This section looks at 8 crystals that contain magnesium. For each of them, the minimum direct gap and formation energy were calculated with r2SCAN, using VASP.

```
crystal	structure	minimum direct gap (eV)	formation energy (eV/atom)
MgZrO3	R3c	5.3	-3.449
MgSiO3	Imm2	5.5	-2.864
Mg6Te2Se3S	P3m1	2.2	-1.332
Mg2Zn4Se3S3	P3m1	2.3	-1.087
Mg3Zn5Te8	Pm	2.1	-0.738
Mg2Hg2Te3S	Pmm2	0.8	-0.670
MgGeN2	R3m	0.6	-0.544
Mg4ZnHgAs4	P3m1	0.5	-0.513
```

MgSiO3 has the largest minimum direct gap in the table (5.5 eV), while the smallest minimum direct gap belongs to Mg4ZnHgAs4 (0.5 eV). On the whole, the formation energy tends to be lower where the minimum direct gap is larger. MgSiO3 and MgZrO3 go against this tendency. MgSiO3 has the larger minimum direct gap of the two (5.5 eV against 5.3 eV), but its formation energy (-2.864 eV/atom) is higher than that of MgZrO3 (-3.449 eV/atom).